This table covers 12 crystals of space group P2 that contain germanium. Listed are mean nearest-neighbour distance, lattice parameter c and formation energy, calculated at the PET-OMat-S level with UPET.

```
crystal,mean nearest-neighbour distance (Å),c (Å),formation energy (eV/atom)
HfTa2Si2Ge4,2.641,4.995,-0.34
GeBiSbTe4,2.879,7.401,-0.06
Si4GeSn3,2.505,5.943,0.14
GeSn3Pb4,2.836,6.796,0.19
ZrHfTi2Si4Ge4,2.619,6.220,-0.46
HfTiSi2Ge2,2.619,6.197,-0.44
Ti4TaSiGe6,2.654,5.122,-0.36
HfMn3Fe3SiGe5,2.510,5.052,-0.29
HfMn3Fe3Ge6,2.526,5.080,-0.27
GeSnBi2Sb2Te8,2.930,7.517,-0.09
ZnAgAuGeTe4,2.702,6.367,-0.18
ZrTiSi2Ge2,2.627,6.236,-0.48
```

GeSnBi2Sb2Te8 has the largest lattice parameter c, 7.517 Å, and HfTa2Si2Ge4 the smallest, 4.995 Å. The table shows a tendency for lattice parameter c to be larger where mean nearest-neighbour distance is larger.

The tendency does not hold for HfTa2Si2Ge4 and Si4GeSn3. With mean nearest-neighbour distance values of 2.641 Å and 2.505 Å, the lattice parameter c of HfTa2Si2Ge4 is smaller: 4.995 Å against 5.943 Å. Another exception: Ti4TaSiGe6 has a larger mean nearest-neighbour distance than ZrHfTi2Si4Ge4 (2.654 Å versus 2.619 Å), while its lattice parameter c is smaller (5.122 Å versus 6.220 Å). The 3 entries that contain tellurium have an average lattice parameter c of 7.095 Å, compared with 5.738 Å for all other entries.